Crystals that contain oxygen compared by minimum direct gaps

We calculated the minimum direct gaps of 7 crystals that contain oxygen with optB88-vdW. The calculations used SIESTA. The table gives the results. The structures come from an earlier relaxation with rev-vdW-DF2. Mean atomic masses are taken from the formula alone.

```
crystal    structure  minimum direct gap (eV)  mean atomic mass (u)
Pb3SO6        P2_1/m                    2.909                    75
SnPbCl2O2         Pc                    2.358                    71
ZnCdSn2O4       P4mm                    0.759                    60
MgCdSn2O4       P4mm                    1.065                    55
CaZnSn2O4       P4mm                    1.845                    51
WMoO6             Pm                    2.230                    47
ScHO2         Cmc2_1                    4.461                    19
```

ScHO2 has the largest minimum direct gap, 4.461 eV. ZnCdSn2O4 has the smallest minimum direct gap, 0.759 eV. In this table, minimum direct gap and mean atomic mass show no clear relation. On average, the minimum direct gap is 1.507 eV for the 4 crystals that contain tin. For the rest, it is 3.200 eV.